## Crystals of space group R3m, with calculated maximum atomic spin moment, degree of spin polarisation near the Fermi level and density of states near the Fermi level

Calculations with r2SCAN+rVV10 in VASP 6.6.1 gave the maximum atomic spin moment, degree of spin polarisation near the Fermi level and density of states near the Fermi level shown here. The table contains 6 crystals of space group R3m. A prior relaxation with PBEsol provided the structures for these calculations. The mean atomic mass is not a result of the calculations. It follows from the formula.

| crystal | max. spin moment of an atom (μB) | degree of spin polarisation (%) | DOS within 0.2 eV of the Fermi level (states/eV per atom) | mean atomic mass (u) |
|---|---|---|---|---|
| InFeO3 | 3.3 | 39.59 | 0.444 | 43.73 |
| BiFeO3 | 3.9 | 40.26 | 0.343 | 62.56 |
| CoNi2Ru | 2.0 | 14.85 | 1.131 | 69.35 |
| AlFe4Pd2Bi | 3.1 | 20.42 | 0.409 | 84.02 |
| ZnFeTe2 | 3.3 | 63.80 | 0.441 | 94.11 |
| ZnCoTe2 | 2.0 | 30.46 | 0.463 | 94.88 |

- The maximum atomic spin moment mostly rises with the degree of spin polarisation near the Fermi level. Crystals with a higher degree of spin polarisation near the Fermi level usually show a larger maximum atomic spin moment.
- Against the trend, the maximum atomic spin moment of ZnFeTe2 is smaller than that of BiFeO3, at 3.3 μB against 3.9 μB. This holds although the degree of spin polarisation near the Fermi level of ZnFeTe2 is higher, at 63.80 % against 40.26 %.
- The degree of spin polarisation near the Fermi level ranges from 14.85 % for CoNi2Ru to 63.80 % for ZnFeTe2.